### Computed values for crystals of space group R3: elastic constant C44 and shear modulus

The table below lists the calculated elastic constant C44 and shear modulus of 10 crystals of space group R3, obtained with PET-OMAD-S in UPET.

| crystal | C44 (GPa) | shear modulus (GPa) |
|---|---|---|
| Zn6TeSe5 | 22.21 | 26.5 |
| Ag6SbPS6 | 8.10 | 5.5 |
| Ta3MoSe6 | 111.26 | 62.1 |
| Co3PdSi4 | 84.78 | 90.0 |
| Mg6TeSe5 | 11.16 | 12.0 |
| Co3NiSi4 | 102.19 | 109.5 |
| Si3Ge3N8 | 101.66 | 115.8 |
| Ru4Si3C | 74.77 | 90.2 |
| Ga7Sb3As4 | 29.95 | 34.1 |
| Co3PtSi4 | 78.49 | 82.6 |

Broadly, crystals with a higher elastic constant C44 also tend to have a higher shear modulus. Ta3MoSe6 does not fit this tendency: its elastic constant C44 is higher than that of Ru4Si3C (111.26 GPa against 74.77 GPa), yet its shear modulus is lower (62.1 GPa against 90.2 GPa). Taken as a group, the 5 crystals that contain silicon show a mean shear modulus of 97.6 GPa. For the remaining crystals the mean is 28.0 GPa. Of all entries, Si3Ge3N8 shows the highest shear modulus, 115.8 GPa, and Ag6SbPS6 the lowest, 5.5 GPa.